Computed values for crystals that contain sulfur: minimum optical phonon frequency, shear modulus and transverse speed of sound

This table gives calculated values of the minimum optical phonon frequency, shear modulus and transverse speed of sound for 10 crystals that contain sulfur. The calculations were carried out with r2SCAN in the unnamed plane-wave code.

| crystal | min. optical phonon at Γ (cm⁻¹) | shear modulus (GPa) | transverse speed of sound (km/s) |
|---|---|---|---|
| CdHgTeS (P-4m2) | 12 | 12 | 1.36 |
| Hg4SeS3 (P3m1) | 18 | 14 | 1.37 |
| CdHg4S5 (I-4m2) | 19 | 15 | 1.48 |
| ZnAg2SnS4 (I-4) | 32 | 17 | 1.89 |
| In2Cu2Te3S (C2) | 56 | 23 | 2.00 |
| Zn2HgSeS2 (Cm) | 37 | 26 | 2.11 |
| LaSc2S4Br (P4/mmm) | 26 | 17 | 2.34 |
| AlAgS2 (P3m1) | 34 | 34 | 2.76 |
| FeTeS (Pmn2_1) | 127 | 94 | 3.68 |
| FeRuS4 (P2/m) | 184 | 123 | 4.75 |

The minimum optical phonon frequency and the shear modulus tend to rise together: most crystals with a higher minimum optical phonon frequency also have a higher shear modulus. The comparison of In2Cu2Te3S with AlAgS2 runs against this pattern. Although In2Cu2Te3S has a higher minimum optical phonon frequency (56 cm⁻¹ versus 34 cm⁻¹), its shear modulus of 23 GPa is lower than that of AlAgS2 (34 GPa). If the table is divided into the 4 crystals that contain mercury and the others, the mean minimum optical phonon frequency of the two groups is 22 cm⁻¹ and 76 cm⁻¹ respectively.